For 15 crystals of four elements, the formation energy, density and volume per atom shown below come from calculations with PBEsol, run in SIESTA. Of all the numbers in the table, only the mean atomic mass is fixed by the formula instead of calculated.

| crystal | structure | formation energy (eV/atom) | mean atomic mass (u) | density (g/cm³) | volume per atom (Å³) |
|---|---|---|---|---|---|
| SrTiGa2Pt2 | Imm2 | -0.6483 | 110.85 | 9.6 | 19.2 |
| Sr6GeSnO2 | P4/mmm | -1.6661 | 74.91 | 4.8 | 25.8 |
| VWCN | P2/m | -0.6729 | 65.20 | 11.5 | 9.4 |
| Ta4NbMoC6 | Cm | -0.5974 | 82.06 | 12.5 | 10.9 |
| Ni2PdPtGe4 | Pm | -0.3815 | 88.68 | 10.0 | 14.7 |
| Hf2CoPt3Si4 | P-4m2 | -0.7894 | 111.35 | 12.3 | 15.0 |
| AlHgBiTe4 | I-4 | -0.1959 | 135.28 | 6.7 | 33.6 |
| Ag6SbAsO8 | P23 | -0.5230 | 60.74 | 6.9 | 14.7 |
| KLaAl2Ge2 | Pmm2 | -0.3453 | 62.87 | 4.2 | 24.6 |
| Sn4TeSeS6 | R3m | -0.3898 | 72.81 | 4.8 | 25.4 |
| RuW2MoC4 | Pmm2 | -0.0635 | 76.59 | 12.6 | 10.1 |
| Cd6TeSe4S | P3m1 | -0.5117 | 95.83 | 5.5 | 28.7 |
| Zn2CdHgS4 | P-42m | -0.6393 | 71.50 | 5.3 | 22.3 |
| TaAl7CuMo2 | Cm | -0.2184 | 56.84 | 6.3 | 14.9 |
| Zr2NiRuSi2 | R-3m | -0.3756 | 66.40 | 6.4 | 17.3 |

RuW2MoC4 tops the list for density with 12.6 g/cm³, while KLaAl2Ge2 comes last with 4.2 g/cm³. As a rule, the density falls as the volume per atom rises in this table. AlHgBiTe4 and KLaAl2Ge2 go against this tendency. AlHgBiTe4 has the larger volume per atom (33.6 Å³ against 24.6 Å³), yet its density is higher than that of KLaAl2Ge2: 6.7 g/cm³ compared with 4.2 g/cm³. Although AlHgBiTe4 has the larger volume per atom, it is the denser of the two, because its atoms are heavier on average: 135.28 u against 62.87 u for KLaAl2Ge2. For density, the 3 crystals that contain carbon average 12.2 g/cm³, against 6.9 g/cm³ for the others. Ni2PdPtGe4 and TaAl7CuMo2 have nearly the same volume per atom, 14.7 Å³ and 14.9 Å³, but clearly different densities: 10.0 g/cm³ and 6.3 g/cm³.